# Crystals that contain phosphorus compared by density and volume per atom

Here are 18 crystals that contain phosphorus, with their density and volume per atom as calculated with PET-MAD-S 1.6+D3(BJ) using UPET. The mean atomic mass is not a result of the calculations. It follows directly from the chemical formula.

```
crystal,density (g/cm³),mean atomic mass (u),volume per atom (Å³)
AlGa2SbP2 (P3m1),4.3,58.4,22.7
ZrP2H2O6 (P-3m1),3.0,22.8,12.8
In5AsP4 (R3m),5.0,77.3,25.9
Al3GaP4 (P-43m),2.8,34.3,20.2
AlIn7As2P6 (C2),4.8,72.9,25.3
GaIn2AsP2 (Imm2),5.0,72.7,24.3
FeP2 (Pnnm),5.3,39.3,12.3
Ga4SbP3 (Amm2),4.7,61.7,21.9
Al7As2P3N2 (Cm),3.2,32.8,17.3
Al8As5P3 (R3m),3.3,42.7,21.7
AlB3P2N2 (P2_1/m),2.4,18.7,13.1
Al4SbAs2P (Pmm2),3.6,51.3,23.4
AlB7P4N4 (Pmm2),2.4,17.7,12.4
Ga8As5P3 (R3m),5.0,64.1,21.5
K5AuBiP (P6_3mc),3.7,79.1,35.6
Ga2In2Sb3P (Cm),5.5,95.7,29.0
Al2In2As3P (Cm),4.6,67.4,24.5
KGe3P3 (Pmc2_1),3.3,50.0,24.9
```

K5AuBiP tops the list for volume per atom with 35.6 Å³, while FeP2 comes last with 12.3 Å³. As a rule, mean atomic mass and volume per atom rise together in this table. Ga8As5P3 and KGe3P3 go against this tendency. Ga8As5P3 has the higher mean atomic mass (64.1 u against 50.0 u), yet its volume per atom is smaller than that of KGe3P3: 21.5 Å³ compared with 24.9 Å³. Also at odds with the tendency are FeP2 and AlB3P2N2. Of the two, FeP2 has the higher mean atomic mass, at 39.3 u against 18.7 u for AlB3P2N2, and yet its volume per atom of 12.3 Å³ is smaller than the 13.1 Å³ of AlB3P2N2.